The table lists the outward shift of the neighbours, gap between filled and empty levels and maximum shift of a host atom of 10 selenium vacancies, all calculated with LDA in VASP 6.6.1.

```
crystal   crystal structure                                                defect  mean outward shift of neighbours (Å)  gap between filled and empty levels (eV)  max. shift of a host atom (Å)
MgHgSe2                P3m1  Se vacancy (next to 3 Hg and 1 Mg), cell of 35 atoms                                 −0.19                                      0.88                            1.3
CdSe               wurtzite                          Se vacancy, cell of 35 atoms                                 −0.47                                      1.23                            0.9
CdHgSeS                 R3m                          Se vacancy, cell of 27 atoms                                 −0.39                                      0.98                            0.7
Hg2SeS                P-4m2                          Se vacancy, cell of 31 atoms                                 −0.69                                      0.44                            0.7
HfSeS                     –                   Se vacancy, sheet, cell of 35 atoms                                  0.35                                      0.00                            0.4
Mg4Se3S                 R3m            Se vacancy (site 2 of 3), cell of 31 atoms                                 −0.25                                      1.43                            0.3
SnPb2Se3               P2/m            Se vacancy (site 2 of 4), cell of 23 atoms                                 −0.10                                      0.00                            0.2
Bi3SbSe6                  –     Se vacancy (site 2 of 6), sheet, cell of 19 atoms                                 −0.06                                      0.43                            0.2
Pb4Te3Se               R-3m                          Se vacancy, cell of 31 atoms                                 −0.08                                      0.00                            0.1
SrSe              rock salt                          Se vacancy, cell of 31 atoms                                  0.01                                      0.00                            0.0
```

The maximum shift of a host atom is largest for the Se vacancy in MgHgSe2 at 1.3 Å and smallest for the Se vacancy in SrSe at 0.0 Å. The table shows a tendency for the gap between filled and empty levels to rise along with the maximum shift of a host atom. Compare the Se vacancy in MgHgSe2 and the Se vacancy in Mg4Se3S: the maximum shift of a host atom is 1.3 Å for the Se vacancy in MgHgSe2 and 0.3 Å for the Se vacancy in Mg4Se3S, while the gap between filled and empty levels is 0.88 eV and 1.43 eV. Against the tendency, the gap between filled and empty levels of the Se vacancy in MgHgSe2 is smaller. Likewise, the Se vacancy in HfSeS has a larger maximum shift of a host atom than the Se vacancy in Bi3SbSe6 (0.4 Å against 0.2 Å), and still its gap between filled and empty levels is smaller: 0.00 eV for the Se vacancy in HfSeS, 0.43 eV for the Se vacancy in Bi3SbSe6. Among the 3 crystals that contain mercury, the maximum shift of a host atom averages 0.9 Å. Outside this group the average is 0.3 Å.